### Calculated minimum direct gaps of crystals of two elements

In the table, 7 crystals of two elements are listed together with their minimum direct gaps, obtained from G0W0@PBE calculations performed in ABINIT. Prior to these calculations, the structures had been relaxed using r2SCAN+rVV10. No calculation is involved in the mean atomic mass, which is determined by the formula.

```
crystal    structure  minimum direct gap (eV)  mean atomic mass (u)
MoSe2       P6_3/mmc                      1.8                  84.6
BN         NiAs type                      5.9                  12.4
BN             P-6m2                      5.9                  12.4
CO2             Pbcn                     10.3                  14.7
CO2             Pa-3                     10.5                  14.7
BN       zinc blende                     10.9                  12.4
CO2             Cmce                     11.0                  14.7
```

Within this set, the mean atomic mass cannot be inferred from the minimum direct gap in any clear way. The smallest minimum direct gap was calculated for MoSe2, 1.8 eV, whereas CO2 (Cmce) reaches the largest minimum direct gap in the set, 11.0 eV. A mean minimum direct gap of 10.6 eV is obtained for the 3 crystals that contain oxygen, compared with 6.1 eV for the others.